## Computed band gap and maximum atomic spin moment of selected crystals that contain magnesium

We computed the band gap and maximum atomic spin moment of 10 crystals that contain magnesium with TPSS in VASP 6.6.1. The values are listed below. All structures were taken from an earlier relaxation with PBE.

\begin{tabular}{lrr}
\hline
crystal & band gap (eV) & max. spin moment of an atom (μB) \\
\hline
MgMnSeS (Pmm2) & 1.09 & 4.36 \\
MgFeS2O8 (C2/m) & 0.84 & 3.62 \\
CaMgTi4O8 (Amm2) & 0.00 & 0.19 \\
MgCuW2O8 (P2) & 0.00 & 0.65 \\
MgMnSe2 (P-4m2) & 2.27 & 4.24 \\
Mg2Mn6CN (P4/mmm) & 0.00 & 2.26 \\
MgMnS2 (P-4m2) & 2.33 & 4.18 \\
MgCuO2 (R-3m) & 0.00 & 0.61 \\
MgCuO2 (Pm) & 0.00 & 0.61 \\
MgMnTe2 (P-4m2) & 1.96 & 4.24 \\
\hline
\end{tabular}

In most cases, a larger maximum atomic spin moment goes together with a larger band gap. MgMnSeS is an exception to this trend: its maximum atomic spin moment is larger than that of MgMnS2 (4.36 μB against 4.18 μB), yet its band gap is smaller (1.09 eV against 2.33 eV). If the table is split into the 5 crystals that contain oxygen and the others, the mean band gap is 0.17 eV for the first group and 1.53 eV for the second.